## Calculated ionisation energy and band gap for films with (11-20) faces

The table lists ionisation energy and band gap for 9 films with (11-20) faces. All values were calculated with HSE06@PBE in GPAW. These calculations start from structures relaxed with PBE.

```json
[
  {"crystal": "KBrO3(11-20)", "crystal structure": "R3m", "film": "6.0 Å", "ionisation energy (eV)": 7.9, "band gap (eV)": 6.289},
  {"crystal": "CdZnS2(11-20)", "crystal structure": "R3m", "film": "6.0 Å", "ionisation energy (eV)": 6.7, "band gap (eV)": 2.990},
  {"crystal": "ZnCdSe2(11-20)", "crystal structure": "P3m1", "film": "4.2 Å", "ionisation energy (eV)": 6.7, "band gap (eV)": 3.219},
  {"crystal": "Cd2HgSeS2(11-20)", "crystal structure": "P3m1", "film": "4.3 Å", "ionisation energy (eV)": 6.4, "band gap (eV)": 2.523},
  {"crystal": "AlGaIn2N4(11-20)", "crystal structure": "P3m1", "film": "5.1 Å", "ionisation energy (eV)": 6.0, "band gap (eV)": 1.545},
  {"crystal": "ZnCdTe2(11-20)", "crystal structure": "P3m1", "film": "6.8 Å", "ionisation energy (eV)": 5.9, "band gap (eV)": 2.580},
  {"crystal": "B2PN(11-20)", "crystal structure": "P3m1", "film": "5.8 Å", "ionisation energy (eV)": 5.7, "band gap (eV)": 1.605},
  {"crystal": "InAlSb2(11-20)", "crystal structure": "R3m", "film": "9.1 Å", "ionisation energy (eV)": 5.0, "band gap (eV)": 1.351},
  {"crystal": "BiSb(11-20)", "crystal structure": "R3m", "film": "6.7 Å", "ionisation energy (eV)": 4.7, "band gap (eV)": 0.491}
]
```

The band gap ranges from 0.491 eV for BiSb(11-20) to 6.289 eV for KBrO3(11-20). Compare ionisation energy and band gap. In most cases, the crystal with the higher ionisation energy also has the larger band gap. Cd2HgSeS2(11-20) and ZnCdTe2(11-20) are one exception. The ionisation energy of Cd2HgSeS2(11-20) is higher (6.4 eV against 5.9 eV). But its band gap is smaller (2.523 eV against 2.580 eV).